### Films that contain oxygen: surface energy, band gap, mean nearest-neighbour distance and ionisation energy

The surface energy, band gap, mean nearest-neighbour distance and ionisation energy of 8 films that contain oxygen are given in the table. All of them were obtained from calculations with PBE in SIESTA.

| crystal | crystal structure | film | surface energy (J/m²) | band gap (eV) | mean nearest-neighbour distance (Å) | ionisation energy (eV) |
|---|---|---|---|---|---|---|
| TiO2(001) | P4_2/mnm | 4.4 Å | 1.996 | 1.3 | 1.88 | 5.1 |
| Sr2HfO4(010) | Pbam | 5.2 Å | 1.248 | 2.8 | 2.17 | 3.7 |
| MgZn2O3(100) | C2 | 14.5 Å | 1.237 | 1.7 | 1.97 | 5.6 |
| Ta2ZnO6(001) | C2 | 17.5 Å | 1.192 | 3.9 | 1.88 | 5.8 |
| LaNbSi2O8(100) | I-4m2 | 3.4 Å | 0.792 | 1.1 | 1.75 | 6.6 |
| ScInO3(001) | C2/m | 13.1 Å | 0.787 | 2.4 | 2.10 | 6.3 |
| GeO2(100) | P4_12_12 | 5.0 Å | 0.452 | 3.2 | 1.80 | 8.2 |
| HfTiO4(100) | Pmn2_1 | 5.8 Å | 0.339 | 4.0 | 1.85 | 7.5 |

TiO2(001) has the highest surface energy in the table, at 1.996 J/m². The lowest surface energy belongs to HfTiO4(100), at 0.339 J/m². There is a tendency for a higher ionisation energy to go with a lower surface energy. It is a tendency, not a strict rule. Compare TiO2(001) with Sr2HfO4(010): the ionisation energy is 5.1 eV for TiO2(001) and 3.7 eV for Sr2HfO4(010), so TiO2(001) has the higher ionisation energy. Even so, its surface energy of 1.996 J/m² is higher than the 1.248 J/m² of Sr2HfO4(010).